For this table we took 10 point defects in crystals that contain rhenium and ran PBE calculations in VASP to get their density of states near the Fermi level, outward shift of the neighbours and maximum shift of a host atom.

```
crystal     crystal structure                                                              defect  DOS within 0.4 eV of the Fermi level (states/eV per atom)  mean outward shift of neighbours (Å)  max. shift of a host atom (Å)
ReWO6                  P4/mmm                  O vacancy (next to 1 Re and 1 W), cell of 31 atoms                                                       0.25                                 0.174                            0.2
TaVRe2O8                 Cmmm                                        Re vacancy, cell of 23 atoms                                                       0.39                                 0.154                            0.3
Re2PbO6                  R-3m                           O vacancy (site 2 of 3), cell of 26 atoms                                                       0.46                                 0.034                            0.8
Re2MoO9                  Cmmm                                 Mo-on-Re antisite, cell of 24 atoms                                                       0.22                                 0.015                            0.0
Re                        hcp                                        Re vacancy, cell of 35 atoms                                                       0.92                                -0.023                            0.0
ReMo                     R-3m                                 Re-on-Mo antisite, cell of 32 atoms                                                       0.96                                -0.023                            0.0
Re3MoTe4S4                R3m                  Mo-on-Te antisite (next to 3 Re), cell of 24 atoms                                                       0.30                                -0.035                            0.1
ZrRe2                P6_3/mmc                                        Zr vacancy, cell of 35 atoms                                                       0.88                                -0.042                            0.2
TiReGe                  P-62m                          Ge vacancy (6-fold site), cell of 26 atoms                                                       0.60                                -0.177                            0.2
Na2Re2AsP                P4mm  P vacancy, +3% biaxial strain in the (001) plane, cell of 23 atoms                                                       0.60                                -0.265                            0.5
```

Here density of states near the Fermi level did not follow maximum shift of a host atom in either direction in any clear way. Among the 3 crystals that contain molybdenum, the average maximum shift of a host atom was 0.0 Å, against 0.3 Å among all the others.